**Values of shear modulus, band gap and elastic constant C12 for crystals of three elements**

Each row of the table is one of 10 crystals of three elements. The columns hold shear modulus, band gap and elastic constant C12, and these were computed in Quantum ESPRESSO with PBEsol.

```
crystal   structure  shear modulus (GPa)  band gap (eV)  C12 (GPa)
SrWS4        I4_1/a                   12           1.08      30.66
InAuS2         R-3m                   15           0.77      36.33
Ca2PCl         R-3m                   24           1.33      25.30
BeHgS2          R3m                   29           0.78      43.38
YAlN2         P-4m2                   38           0.79      68.61
Al2TeC        I-42d                   53           0.61      55.72
Ga2CoRu     Heusler                   99           0.00     161.14
Co4Si3Ge         R3                  116           0.00     147.49
MnCo2Si     Heusler                  119           0.00     194.85
NbAlIr2      P4/mmm                  139           0.00     133.38
```

Most crystals with a larger band gap have a lower elastic constant C12. This is a tendency, not a strict rule. The tendency does not hold everywhere. Take YAlN2 and InAuS2. The band gap of YAlN2 is 0.79 eV and that of InAuS2 is 0.77 eV, so YAlN2 has the larger band gap. Even so, the elastic constant C12 of YAlN2 is higher than that of InAuS2, 68.61 GPa compared with 36.33 GPa. Averaged over the 3 crystals that contain cobalt, the band gap is 0.00 eV. Averaged over all other crystals, it is 0.77 eV.